### Computed electron affinity, ionisation energy and minimum direct gap for films with (11-20) faces

Using r2SCAN+D3(BJ)-ATM in the unnamed code, we calculated the electron affinity, ionisation energy and minimum direct gap of 9 films with (11-20) faces, and the results are listed below. Before these calculations, the crystal structures were relaxed with PBE.

```
crystal,crystal structure,film,electron affinity (eV),ionisation energy (eV),minimum direct gap (eV)
MgZn3Se2S2(11-20),P3m1,10.0 Å,3.5,6.15,2.69
CsKPtBr3Cl3(11-20),R3m,7.5 Å,4.8,6.94,2.17
AlInAs2(11-20),R3m,4.2 Å,3.6,5.64,2.16
Al2Ga3AsP4(11-20),R3m,7.9 Å,4.1,5.71,1.88
Ga5As4P(11-20),R3m,8.1 Å,3.9,5.30,1.66
Ge3Sn(11-20),R3m,"6.4 Å, H-capped",3.6,4.81,1.45
ZnHg2SeS2(11-20),P3m1,8.3 Å,4.6,5.91,1.26
Zn2Hg3Te3Se2(11-20),R3m,8.9 Å,4.3,5.46,1.17
AlIn4Sb3N2(11-20),R3m,6.2 Å,4.6,4.76,0.44
```

In most cases, the crystals with a higher ionisation energy also show a larger minimum direct gap. Exceptions exist. For ZnHg2SeS2(11-20), the ionisation energy is 5.91 eV and the minimum direct gap 1.26 eV, for AlInAs2(11-20) they are 5.64 eV and 2.16 eV, so the ionisation energy of ZnHg2SeS2(11-20) is higher while its minimum direct gap is smaller. Ge3Sn(11-20) and AlIn4Sb3N2(11-20) have nearly the same ionisation energy (4.81 eV and 4.76 eV), but their minimum direct gap differs clearly: 1.45 eV against 0.44 eV.